**Computed effective electron mass, band gap and volume per atom for crystals that contain oxygen**

This entry gives the calculated effective electron mass, band gap and volume per atom for 11 crystals that contain oxygen, obtained with r2SCAN+rVV10 in VASP 6.6.1.

| crystal | electron mass (mₑ) | band gap (eV) | volume per atom (Å³) |
|---|---|---|---|
| Tl2O (R-3m) | 0.17 | 0.786 | 22.699 |
| GePbO2 (P4mm) | 0.28 | 1.044 | 15.780 |
| BiIO (P4/nmm) | 0.30 | 1.877 | 24.551 |
| TaAgO3 (R-3c) | 0.47 | 2.200 | 12.045 |
| RuO4 (C2/c) | 2.36 | 2.523 | 14.131 |
| TaTl3O4 (I-43m) | 0.43 | 2.783 | 19.687 |
| PbZrO3 (cubic perovskite) | 0.28 | 2.823 | 14.311 |
| SnSiO4 (Cmmm) | 0.30 | 3.026 | 9.816 |
| Zr3HfO8 (P-4m2) | 0.89 | 4.670 | 11.119 |
| HfO2 (P4_2/nmc) | 0.90 | 5.248 | 10.842 |
| Si2GeO6 (C2) | 0.51 | 5.491 | 12.568 |

A larger band gap generally goes along with a smaller volume per atom in this table, although the trend is not strict. Compared with TaAgO3, PbZrO3 has a larger band gap (2.823 eV against 2.200 eV) and still a volume per atom that is larger (14.311 Å³ against 12.045 Å³). No crystal here exceeds Si2GeO6 in band gap (5.491 eV), and none falls below Tl2O (0.786 eV).